The substitution energy, distance to the site's neighbours and change in volume per atom shown here were calculated for 11 indium-doped crystals with UPET 0.3.1 at the PET-OMAD-S level.

| crystal | crystal structure | defect | substitution energy (eV) | mean distance to neighbours (Å) | change in volume (%) |
|---|---|---|---|---|---|
| Pb6SeS5 | P2/m | In-doped, cell of 24 atoms | 0.3 | 2.7506 | −1.55 |
| RbBi2 | cubic Laves | In-doped, cell of 24 atoms | 0.2 | 3.2706 | −0.83 |
| CdTe | zinc blende | In-doped, cell of 32 atoms | 0.4 | 2.8246 | 0.54 |
| Au | fcc | In-doped, cell of 27 atoms | −0.6 | 2.8948 | 0.74 |
| WSi2 | Immm | In-doped, −0.5% biaxial strain in the (100) plane, cell of 27 atoms | 2.6 | 2.6740 | 1.28 |
| Si3Ge2 | R-3m | In-doped, cell of 30 atoms | 0.9 | 2.5379 | 1.54 |
| Ta5Si3 | I4/mcm | In-doped, cell of 32 atoms | 2.2 | 2.8436 | 1.61 |
| WN | P6_3mc | In-doped, cell of 32 atoms | 3.3 | 2.3105 | 1.80 |
| Si3Sn | P-6m2 | In-doped, cell of 32 atoms | 0.6 | 2.5460 | 1.80 |
| Si3Ge7 | R3m | In-doped, cell of 30 atoms | 0.5 | 2.5732 | 1.89 |
| IrO2 | P4_2/mnm | In-doped, cell of 24 atoms | −1.0 | 2.0916 | 2.58 |

The change in volume per atom ranges from −1.55 % for In-doped Pb6SeS5 to 2.58 % for In-doped IrO2. Most crystals with a larger change in volume per atom have a smaller distance to the site's neighbours, with some exceptions.

Compare In-doped Au and In-doped Pb6SeS5. With 0.74 %, the change in volume per atom of In-doped Au is larger than the −1.55 % of In-doped Pb6SeS5, yet its distance to the site's neighbours, 2.8948 Å, is larger than 2.7506 Å. The tendency likewise fails for In-doped Ta5Si3 and In-doped WSi2. With 1.61 % against 1.28 %, In-doped Ta5Si3 has the larger change in volume per atom, while its distance to the site's neighbours (2.8436 Å) is larger than that of In-doped WSi2 (2.6740 Å).

Only neutral defects are considered, and the reference for exchanged atoms is the pure elements.